## Mean nearest-neighbour distances of crystals that contain zirconium

Calculations with PET-OMat-S+D3(BJ) in UPET give the mean nearest-neighbour distances of the 10 crystals that contain zirconium listed in the table below. The mean atomic mass in the table is not a result of the calculations. It follows directly from the formula.

```
crystal            mean atomic mass (u)  mean nearest-neighbour distance (Å)
ZrHfSe4 (P-4m2)                      98                                 2.64
ZrSnSe4 (P3m1)                       88                                 2.71
ZrHf3Si4S4 (I4mm)                    72                                 2.58
Zr2Hf3S10 (C2/m)                     69                                 2.54
ZrTiPb2O6 (Imm2)                     65                                 2.05
ZrHfN2Cl2 (C2/m)                     61                                 2.32
ZrHfO4 (P2/c)                        56                                 2.06
Zr4HfO10 (I4/m)                      47                                 2.19
ZrSiC2 (P3m1)                        36                                 1.98
ZrSiO4 (I4_1/amd)                    31                                 1.72
```

The largest mean nearest-neighbour distance in the table belongs to ZrSnSe4 (2.71 Å), the smallest to ZrSiO4 (1.72 Å). A larger mean nearest-neighbour distance mostly goes together with a higher mean atomic mass in this table, although some crystals depart from this. Exceptions exist, and Zr4HfO10 and ZrTiPb2O6 provide one. Although Zr4HfO10 has the larger mean nearest-neighbour distance of the two, 2.19 Å against 2.05 Å, its mean atomic mass of 47 u is lower than that of ZrTiPb2O6, 65 u.